Below are calculated distance to the site's neighbours and density of states near the Fermi level for 8 point defects in crystals that contain carbon. The method throughout is PBE, and the code is SIESTA.

```
crystal,crystal structure,defect,mean distance to neighbours (Å),DOS within 0.4 eV of the Fermi level (states/eV per atom)
HfNbCN,R3m,25% Zr,2.297,0.33
SnGeSiC,P3m1,25% N,1.852,0.16
WSiC2,P6_3mc,25% Bi,2.537,0.33
HfTi2CN2,P3m1,"25% Nb, +1% biaxial strain in the (0001) plane",2.230,0.35
TiNb2C3,P-3m1,16.7% N,2.246,0.38
ZrHf2C3,P2/m,16.7% B,2.388,0.23
Zr2Hf3C5,R-3m,6.67% P,2.501,0.16
Ti4WC5,R-3m,20% P,2.519,0.38
```

We see no clear connection between the distance to the site's neighbours and the density of states near the Fermi level in these crystals.